### Electron affinity, band gap, layer spacing and energy above the bulk for a set of sheets that contain silicon

For 8 sheets that contain silicon, the table gives electron affinity, band gap, layer spacing and energy above the bulk. The values come from PBE+D3(BJ) calculations that I run in GPAW.

| crystal | form | electron affinity (eV) | band gap (eV) | layer spacing (Å) | energy above the bulk (J/m²) |
|---|---|---|---|---|---|
| Cr2SiGeTe6 | 2 layers | 4.6 | 0.3 | 6.68 | 0.5 |
| CrSiTe3 | 2 layers | 4.5 | 0.4 | 6.68 | 0.4 |
| SiGe5P6 | 2 layers | 4.2 | 0.8 | 6.15 | 0.5 |
| SiP2 | 3 layers | 4.3 | 0.8 | 6.93 | 0.5 |
| SiGe2P3 | 2 layers | 4.1 | 0.9 | 6.28 | 0.5 |
| SiGeP2 | 2 layers | 4.1 | 1.0 | 6.32 | 0.5 |
| SiSn3S8 | 2 layers | 5.3 | 1.2 | 5.83 | 0.3 |
| Si2CO2 | 2 layers | 4.5 | 2.7 | 6.26 | 0.4 |

The crystals that contain phosphorus (4 of them) have a mean electron affinity of 4.2 eV, the others one of 4.7 eV. As a rule, though not a strict one, a crystal with a larger electron affinity has a lower energy above the bulk. Cr2SiGeTe6 and CrSiTe3 go against this: Cr2SiGeTe6 has the larger electron affinity (4.6 eV against 4.5 eV), yet its energy above the bulk is higher, 0.5 J/m² against 0.4 J/m².